### Results table: work function and density of states near the Fermi level of films that contain cobalt

Calculated with LDA in SIESTA, the work function and density of states near the Fermi level of 8 films that contain cobalt are collected in the table below. Relaxation of the crystal structures had been carried out with r2SCAN beforehand.

```
crystal         crystal structure    film  work function (eV)  DOS within 0.2 eV of the Fermi level (states/eV per atom)
CoPtSi2(010)               Pmc2_1  11.8 Å                 4.9                                                      0.322
CoNiSi2(100)                 P2_1  13.2 Å                 5.1                                                      0.335
CoNiSiGe(110)                Pmm2   6.7 Å                 4.8                                                      0.646
CoCuSn2(10-10)              P-3m1   6.9 Å                 4.3                                                      0.674
TiAl4Co(010)                 Amm2   9.8 Å                 4.1                                                      0.685
CoPtO2(11-20)                R-3m   8.4 Å                 4.7                                                      0.708
NbAlCo2(110)               P4/mmm   3.9 Å                 4.1                                                      1.000
FeCo4Ni4(001)              I4/mmm   5.2 Å                 4.7                                                      1.554
```

- Work function and density of states near the Fermi level tend to move in opposite directions here, with some exceptions.
- Compare FeCo4Ni4(001) with TiAl4Co(010). The work function of FeCo4Ni4(001) is larger (4.7 eV against 4.1 eV), yet its density of states near the Fermi level (1.554 states/eV per atom) is higher than that of TiAl4Co(010) (0.685 states/eV per atom).
- Of all entries, FeCo4Ni4(001) has the highest density of states near the Fermi level at 1.554 states/eV per atom, while CoPtSi2(010) has the lowest at 0.322 states/eV per atom.